## Calculated density, density of states near the Fermi level and mean nearest-neighbour distance for crystals of two elements

The rows hold 19 crystals of two elements. Their density, density of states near the Fermi level and mean nearest-neighbour distance are calculated values, obtained with PBEsol in CP2K 2026.2.

| crystal | density (g/cm³) | DOS within 0.2 eV of the Fermi level (states/eV per atom) | mean nearest-neighbour distance (Å) |
|---|---|---|---|
| RhRu (WC type) | 12.460 | 1.1 | 2.6562 |
| ZrNi2 (cubic Laves) | 8.521 | 1.0 | 2.5712 |
| IrMo3 (P-6m2) | 13.200 | 0.9 | 2.7279 |
| HfRh3 (Cu3Au type) | 13.654 | 0.9 | 2.7567 |
| RhTe (rock salt) | 9.338 | 0.8 | 2.7367 |
| RhRu9 (P-6m2) | 12.543 | 0.8 | 2.6284 |
| NiSe (P4_2/mmc) | 6.167 | 0.7 | 2.3137 |
| WSb2 (I4/mcm) | 11.072 | 0.7 | 2.8844 |
| NbMo (Cmmm) | 9.533 | 0.6 | 2.7637 |
| WMo5 (C2/m) | 11.808 | 0.6 | 2.7208 |
| Ta3As5 (Pmmm) | 11.286 | 0.6 | 2.7243 |
| InP (rock salt) | 5.852 | 0.5 | 2.7450 |
| InC (rock salt) | 7.646 | 0.5 | 2.3971 |
| Si2Sn (I4/mmm) | 4.920 | 0.5 | 2.6605 |
| NbCd3 (Cu3Au type) | 9.240 | 0.4 | 3.0122 |
| Mg3Sn (Cu3Au type) | 3.426 | 0.4 | 3.2021 |
| NbP (WC type) | 6.518 | 0.3 | 2.5344 |
| ZnTe (NiAs type) | 6.824 | 0.3 | 2.8635 |
| AlAu (Cmmm) | 11.322 | 0.2 | 2.6666 |

No clear link between density of states near the Fermi level and mean nearest-neighbour distance appears here. No crystal in the table exceeds Mg3Sn in mean nearest-neighbour distance, at 3.2021 Å. None falls below NiSe, at 2.3137 Å.